The following table collects calculated values of the density and lattice parameter a for 11 crystals of space group C222. Each value was obtained with PBE, as implemented in the unnamed plane-wave code.

```
crystal    density (g/cm³)  a (Å)
AuHgPb8             10.953  7.143
Si2CO6               2.568  4.922
Ge2CO6               3.484  5.082
TiMo2Si6             5.485  4.703
ZrHfSi2O8            5.404  5.307
AuHgGe8              7.935  6.094
ZnCoSn8              7.276  6.495
ZrTi2VO8             4.145  5.444
Sn2CO6               3.789  5.465
HfSi2O6              3.534  5.213
ZnPtSn8              7.864  6.547
```

A higher density usually goes together with a larger lattice parameter a in this table. The tendency does not hold for TiMo2Si6 and Sn2CO6. Of the two, TiMo2Si6 has the higher density, at 5.485 g/cm³ compared with 3.789 g/cm³. Its lattice parameter a, however, is smaller: 4.703 Å compared with 5.465 Å.